The table below lists the minimum optical phonon frequency, shear modulus and transverse speed of sound of 10 crystals that contain gallium, which I calculated with PET-OMat-S in UPET.

| crystal | structure | min. optical phonon at Γ (cm⁻¹) | shear modulus (GPa) | transverse speed of sound (km/s) |
|---|---|---|---|---|
| Al2Ga3InN6 | P31m | 134 | 103.29 | 4.4 |
| GaIn5P6 | P3m1 | 35 | 32.72 | 2.7 |
| GaTlAsP | Pmm2 | 43 | 28.22 | 2.2 |
| GaMo2C | R3m | 117 | 92.74 | 3.3 |
| Al4Ga4AsN7 | Cm | 84 | 86.31 | 4.3 |
| GaBP2 | R3m | 126 | 72.45 | 4.4 |
| AlGa2P2N | Imm2 | 94 | 60.55 | 3.9 |
| Li4GaH4 | I4/m | 163 | 34.51 | 4.3 |
| ScAl3Ga2N6 | Cm | 143 | 89.92 | 4.7 |
| GaAuTeS | Pm | 25 | 7.73 | 1.1 |

The lowest shear modulus in this set is that of GaAuTeS (7.73 GPa), and the highest is that of Al2Ga3InN6 (103.29 GPa). As a rule, though with some exceptions, I find a higher transverse speed of sound for crystals whose shear modulus is higher. This does not hold for GaMo2C and GaBP2. Although the shear modulus of GaMo2C is higher (92.74 GPa compared with 72.45 GPa), its transverse speed of sound of 3.3 km/s is lower than the 4.4 km/s of GaBP2. Averaged over the 4 crystals that contain aluminium, the shear modulus is 85.02 GPa. For the remaining crystals, the mean is 44.73 GPa.